# Computed values for films that contain arsenic: band gap, ionisation energy, electron affinity and surface energy

The table covers 9 films that contain arsenic. Its columns give the band gap, ionisation energy, electron affinity and surface energy, as calculated with r2SCAN+D3(BJ) in the unnamed code.

```
crystal            crystal structure    film  band gap (eV)  ionisation energy (eV)  electron affinity (eV)  surface energy (J/m²)
Al2GaAsP2(010)                  Imm2   3.9 Å           2.32                    5.85                    3.52                   0.87
AlGaInAs3(010)                  Imm2   8.3 Å           1.29                    5.24                    3.95                   0.83
GaInAsP(11-20)                   R3m  10.4 Å           1.21                    5.29                    4.08                   0.85
In6SbAs2P3(10-10)               P31m   6.5 Å           1.18                    5.38                    4.20                   0.69
AlInBiAs(11-20)                  R3m  20.1 Å           0.45                    4.68                    4.23                   0.62
In5AsP3N(010)                   Imm2   4.1 Å           0.73                    5.10                    4.37                   0.69
Al2InAsN2(11-20)                P3m1   5.2 Å           0.43                    4.97                    4.54                   1.06
GaIn2AsP2(010)                    Cc   6.2 Å           0.76                    5.44                    4.68                   0.86
Zn2GeSnAs4(100)                  I-4   5.7 Å           0.22                    5.11                    4.89                   0.96
```

The table shows a tendency. The larger the electron affinity, the smaller the band gap, in most cases. The tendency does not hold for GaIn2AsP2(010) and AlInBiAs(11-20). The electron affinity of GaIn2AsP2(010) is larger: 4.68 eV against 4.23 eV. But its band gap is larger: 0.76 eV against 0.45 eV.